### Calculated minimum optical phonon frequency and maximum zone-centre phonon frequency without LO shift of crystals that contain hafnium

In the table below, 14 crystals that contain hafnium are listed together with their minimum optical phonon frequency and maximum zone-centre phonon frequency without LO shift, which were calculated with PET-MAD-S 1.6 using UPET 0.3.1.

```
crystal              min. optical phonon at Γ (cm⁻¹)  max. phonon at Γ, no LO shift (cm⁻¹)
HfPb2Se4 (I4/mmm)                                -82                                   235
Cs2HfS3 (P2_1/m)                                  37                                   358
Zr2HfTiSi4 (Pmm2)                                -30                                   375
Hf3Si3As8 (Imm2)                                  31                                   390
ZrHfN2 (P4mm)                                     65                                   506
ZrHfSiN (R3m)                                    120                                   519
Hf3CdN4 (Pm-3m)                                  112                                   542
CsHfTlF6 (P3m1)                                   36                                   568
Ca3Hf3Cd2C2 (P-4m2)                              -76                                   604
HfTa2C3 (Immm)                                    98                                   605
HfNbN2 (Pmm2)                                    166                                   616
Zr5HfN6 (Cm)                                     140                                   637
HfTi2CN2 (I4mm)                                  143                                   659
Hf2GeN4 (I-42d)                                   89                                   813
```

- The lowest minimum optical phonon frequency is obtained for HfPb2Se4, with -82 cm⁻¹, and the highest for HfNbN2, with 166 cm⁻¹.
- A higher minimum optical phonon frequency tends to go with a higher maximum zone-centre phonon frequency without LO shift in this table.
- This does not hold for Cs2HfS3 and Ca3Hf3Cd2C2. The minimum optical phonon frequency of Cs2HfS3 is higher (37 cm⁻¹ against -76 cm⁻¹), but its maximum zone-centre phonon frequency without LO shift is lower (358 cm⁻¹ against 604 cm⁻¹).
- The 7 crystals that contain nitrogen have a mean minimum optical phonon frequency of 119 cm⁻¹, the others one of 2 cm⁻¹.

The phonon frequencies are tabulated with imaginary values written as negative numbers. Any such value indicates that the structure is not stable in its present form.